## Crystals of space group R3m that contain arsenic: band gaps

Here we look at 6 crystals of space group R3m that contain arsenic. Their band gaps were calculated with HSEsol, using the unnamed code, and are collected in the table. The structures were not relaxed with the same method: that step was done earlier with PBEsol. No calculation is needed for the mean atomic mass, which is determined by the formula alone.

| crystal | band gap (eV) | mean atomic mass (u) |
|---|---|---|
| GaInSbAs | 0.4 | 95 |
| CdHgAsBr | 0.0 | 117 |
| GaIn4Sb3As2 | 0.0 | 104 |
| Ga4InAs5 | 0.8 | 77 |
| Ga5As3P2 | 1.7 | 64 |
| Rb2Li2AsBr | 0.8 | 57 |

On the whole, the band gap decreases as the mean atomic mass increases. A case that runs against it is Ga5As3P2, whose mean atomic mass of 64 u exceeds the 57 u of Rb2Li2AsBr, while its band gap of 1.7 eV is larger than the value for Rb2Li2AsBr, 0.8 eV.

These results do not settle whether each crystal can be made, and a few of them exist only on paper.